The table below lists the density of states near the Fermi level and defect formation energy of 9 point defects in crystals that contain indium, calculated with r2SCAN in VASP.

| crystal | crystal structure | defect | DOS within 0.4 eV of the Fermi level (states/eV per atom) | defect formation energy (eV) |
|---|---|---|---|---|
| Hf2InN | P6_3/mmc | Hf-on-In antisite, cell of 32 atoms | 0.40 | 0.668 |
| In8As5N3 | I-4m2 | As vacancy (site 1 of 2), cell of 31 atoms | 0.15 | 1.494 |
| ScZr2InN4 | R3m | In-on-Zr antisite (site 1 of 2), cell of 32 atoms | 0.16 | 5.367 |
| GaInP2 | R-3m | Ga-on-P antisite, cell of 28 atoms | 0.27 | -0.128 |
| La4InTe3 | I4/mmm | In interstitial, cell of 33 atoms | 0.49 | 2.655 |
| Ga4In2Sb5As | Pm | Ga vacancy (site 3 of 4), cell of 23 atoms | 0.15 | 1.953 |
| Zr2InC | P6_3/mmc | B interstitial, cell of 33 atoms | 0.32 | 1.695 |
| Ga2In2Sb3As | R3m | As-on-In antisite (site 2 of 2), cell of 32 atoms | 0.10 | 1.431 |
| TaNbIn2N4 | P-6m2 | In-on-Nb antisite, cell of 32 atoms | 0.20 | 4.865 |

The defect formation energy and the density of states near the Fermi level do not appear to be related in any clear way for these crystals. Each defect is neutral, and its energy is calculated with the pure elements as the source or sink of atoms.